Change in volume per atom, gap between filled and empty levels and distance to the site's neighbours of point defects in crystals that contain oxygen

The table holds 6 point defects in crystals that contain oxygen. It lists their change in volume per atom, gap between filled and empty levels and distance to the site's neighbours. VASP was used to compute these with SCAN+rVV10.

| crystal | crystal structure | defect | change in volume (%) | gap between filled and empty levels (eV) | mean distance to neighbours (Å) |
|---|---|---|---|---|---|
| WO3 | P6/mmm | 11.1% Ag | −0.069 | 0.000 | 1.95 |
| Pb3O4 | Pbam | Al-doped, cell of 28 atoms | −4.908 | 0.000 | 1.99 |
| MgMoO4 | P2/c | In-doped, cell of 24 atoms | 2.847 | 0.130 | 2.15 |
| SrBi2O4 | C2/m | Cd-doped, cell of 28 atoms | −1.699 | 0.837 | 2.21 |
| SnO2 | P4_2/mnm | Si-doped, cell of 24 atoms | 5.883 | 0.227 | 2.21 |
| AlAgO2 | P6_3/mmc | 6.25% S | 4.174 | 1.853 | 2.24 |

The gap between filled and empty levels mostly grows with the distance to the site's neighbours. A few crystals may break this pattern.